## Calculated minimum direct gaps for crystals of space group P4/nmm

Below are minimum direct gaps of 6 crystals of space group P4/nmm. None of the values is measured. They were computed in FLEUR with LDA (VWN). These calculations start from structures relaxed with r2SCAN+D3(BJ). The mean atomic mass column needs no calculation. The formula alone fixes it.

```
crystal,minimum direct gap (eV),mean atomic mass (u)
ZnSe,1.48,72
PbO,2.20,112
BiBrO,2.23,102
BaO,3.52,77
BaPbF4,4.03,70
SrPbF4,4.11,62
```

The trend is negative. A larger minimum direct gap usually comes with a lower mean atomic mass. BiBrO goes against this trend. Its minimum direct gap is larger than that of ZnSe, 2.23 eV against 1.48 eV. Yet its mean atomic mass is higher, 102 u against 72 u. The 3 crystals that contain lead have a mean minimum direct gap of 3.45 eV. The others average 2.41 eV. No crystal here exceeds SrPbF4 in minimum direct gap, at 4.11 eV. None falls below ZnSe, at 1.48 eV.